Results for minimum direct gaps of crystals of four elements

For 11 crystals of four elements, the minimum direct gaps were calculated with r2SCAN+rVV10 using VASP 6.6.1, and the values are given below. Relaxation of the crystal structures was carried out earlier with PBE. The values of mean atomic mass were obtained from the formula, not from the calculations.

```
crystal	minimum direct gap (eV)	mean atomic mass (u)
AlInSbP (Pmm2)	0.49	73.6
GaSb2AsP2 (Cm)	0.69	75.0
SrTiCu2Se4 (Ama2)	1.16	72.3
SrScCuS3 (Cmcm)	1.34	48.7
Tl6SbAsO6 (Cm)	1.51	108.5
AlGaIn2O6 (R3)	2.69	42.2
Li2TaNbO6 (P4/m)	2.80	38.4
ZrHfTi2O8 (Pm)	3.21	41.1
Li2TaSbO6 (R-3)	3.76	41.3
Li2TaNbO6 (R3)	3.97	38.4
SrCaZr2O6 (P4/mmm)	4.18	40.6
```

A tendency is seen for the mean atomic mass to fall as the minimum direct gap rises: a larger minimum direct gap mostly goes with a lower mean atomic mass. One exception is given by Tl6SbAsO6, whose minimum direct gap (1.51 eV) is larger than that of AlInSbP (0.49 eV) while its mean atomic mass (108.5 u) is higher than that of AlInSbP (73.6 u). Averaged over the 7 crystals that contain oxygen, the minimum direct gap is 3.16 eV, while the remaining crystals average 0.92 eV.

Some of these crystals exist only on paper, and calculations of this kind do not show whether all of them can be made.